Below, 16 films with (10-11) faces are compared by their surface energy and minimum direct gap. Every entry is a calculated result, obtained with PBE in VASP 6.6.1.

\begin{tabular}{lrrrr}
\hline
crystal & crystal structure & film & surface energy (J/m²) & minimum direct gap (eV) \\
\hline
Rb2O(10-11) & R-3m & 14.6 Å & 0.16 & 0.3 \\
Sb(10-11) & R-3m & 3.6 Å & 0.21 & 0.3 \\
CaZn2Sb2(10-11) & P-3m1 & 13.8 Å & 0.28 & 0.5 \\
BaCd2As2(10-11) & P-3m1 & 7.1 Å & 0.30 & 0.7 \\
BaCd2Sb2(10-11) & P-3m1 & 3.7 Å & 0.32 & 1.0 \\
BaCd2P2(10-11) & P-3m1 & 3.4 Å & 0.43 & 1.2 \\
NaNbO3(10-11) & R-3 & 8.9 Å & 0.57 & 4.0 \\
BaMg2Sb2(10-11) & P-3m1 & 7.4 Å & 0.63 & 1.0 \\
LiNbO3(10-11) & R-3 & 4.3 Å & 0.68 & 3.3 \\
CaZn2As2(10-11) & P-3m1 & 12.9 Å & 0.70 & 0.7 \\
Li2SnN2(10-11) & P-3m1 & 10.1 Å & 0.72 & 1.5 \\
NaSbO3(10-11) & R-3 & 4.5 Å & 0.78 & 2.3 \\
MgAl2C2(10-11) & P-3m1 & 10.5 Å & 1.45 & 1.8 \\
Al4C3(10-11) & R-3m & 11.5 Å & 1.46 & 1.6 \\
AlGaO3(10-11) & R-3 & 16.3 Å & 1.65 & 2.5 \\
Al2O3(10-11) & R-3c & 9.9 Å & 2.06 & 3.7 \\
\hline
\end{tabular}

Where the minimum direct gap is larger, the surface energy is mostly higher too. The tendency does not hold for NaNbO3(10-11) and Al4C3(10-11): NaNbO3(10-11) has the larger minimum direct gap, 4.0 eV against 1.6 eV, but a lower surface energy, 0.57 J/m² against 1.46 J/m². BaCd2P2(10-11) and CaZn2As2(10-11) form a second exception. BaCd2P2(10-11) has the larger minimum direct gap of the two, at 1.2 eV against 0.7 eV. Its surface energy, however, is lower than that of CaZn2As2(10-11), at 0.43 J/m² against 0.70 J/m². The mean surface energy is 1.66 J/m² for the 4 crystals that contain aluminium. It is 0.48 J/m² for all other crystals in the table.